Data: mean nearest-neighbour distance and band gap of 10 crystals of four elements, each value calculated in VASP 6.6.1 with r2SCAN+rVV10.

```
crystal       structure  mean nearest-neighbour distance (Å)  band gap (eV)
LaScAl2O6        P4/mmm                                1.979           2.38
MgCdSeS            Pmm2                                2.503           2.14
LiHf2BiO6         Fm-3m                                2.196           1.42
NaHf2BiO6         Fm-3m                                2.200           1.40
Ge2Sb4Te5Se3        R3m                                2.903           0.00
AlB5SbN5             Cm                                1.551           0.00
CaAg2H2Cl2       P4/mmm                                2.325           0.00
AlGaPN            I-4m2                                2.290           0.00
Ta2WMoSe8          Imm2                                2.563           0.00
Si4GeSnC4          P3m1                                1.974           0.00
```

In the table, Ge2Sb4Te5Se3 has the largest mean nearest-neighbour distance, at 2.903 Å, and AlB5SbN5 has the smallest mean nearest-neighbour distance, at 1.551 Å. The band gap does not follow the mean nearest-neighbour distance in any evident way in this table. LaScAl2O6 and Si4GeSnC4 have nearly the same mean nearest-neighbour distance (1.979 Å and 1.974 Å) but clearly different values of band gap (2.38 eV and 0.00 eV).